### Computed estimated Vickers hardness and Debye temperature for a set of crystals that contain indium

For 10 crystals that contain indium, the estimated Vickers hardness and Debye temperature were calculated with PBEsol in VASP, and the table gathers the results.

```
crystal             estimated Vickers hardness (GPa)  elastic Debye temperature (K)
GaInBP3 (Imm2)                                   7.9                            437
Ga2InSb3 (I-4m2)                                 3.9                            227
AlGaIn2As4 (P-42m)                               4.9                            285
In2AsP (P3m1)                                    4.3                            260
AlGa2InSb3P (Pm)                                 4.1                            255
Al4GaInP6 (C222)                                 6.7                            450
AlIn3Sb2P2 (R3m)                                 3.7                            242
In4Sb3P (P-4m2)                                  3.4                            211
Ga4In3P7 (R3m)                                   6.2                            358
GaIn5As3P3 (P3m1)                                4.5                            271
```

In4Sb3P has the lowest Debye temperature in the set, 211 K, while that of Al4GaInP6 is the highest, at 450 K. In most rows, Debye temperature and estimated Vickers hardness move together: a higher Debye temperature usually comes with a higher estimated Vickers hardness. Al4GaInP6 and GaInBP3 do not fit the pattern. The Debye temperature of Al4GaInP6, 450 K, is higher than that of GaInBP3, 437 K, but its estimated Vickers hardness is lower: 6.7 GPa versus 7.9 GPa. Splitting the table helps: the 4 entries that contain antimony average 234 K in Debye temperature, the remaining ones 344 K.